**Overview of the calculated band gap and effective electron mass of crystals that contain tellurium**

The table reports band gap and effective electron mass for 7 crystals that contain tellurium. These values were not measured but calculated, with optB88-vdW in CP2K. Prior to these calculations, the structures were relaxed with rVV10.

```
crystal,structure,band gap (eV),electron mass (mₑ)
TeH4CN2,P2_12_12,1.886,1.22
Ge2Sn2Te3S3,P2_1,0.357,0.44
W4Te7Se,Pm,0.760,0.54
Mo4Te7Se,Pm,0.670,0.88
Ge4Sn4Te9S3,P1,0.326,0.32
Ge2Sn2TeS5,P2_1,1.186,0.94
Sc2Ge2Te5,P-3m1,0.755,0.53
```

Values of the band gap range from 0.326 eV for Ge4Sn4Te9S3 to 1.886 eV for TeH4CN2. A broad positive relation between band gap and effective electron mass is seen: the crystals with a larger band gap mostly show a larger effective electron mass. Counter to the trend, W4Te7Se shows an effective electron mass of 0.54 mₑ, which is smaller than the 0.88 mₑ found for Mo4Te7Se, even though W4Te7Se has the larger band gap (0.760 eV against 0.670 eV).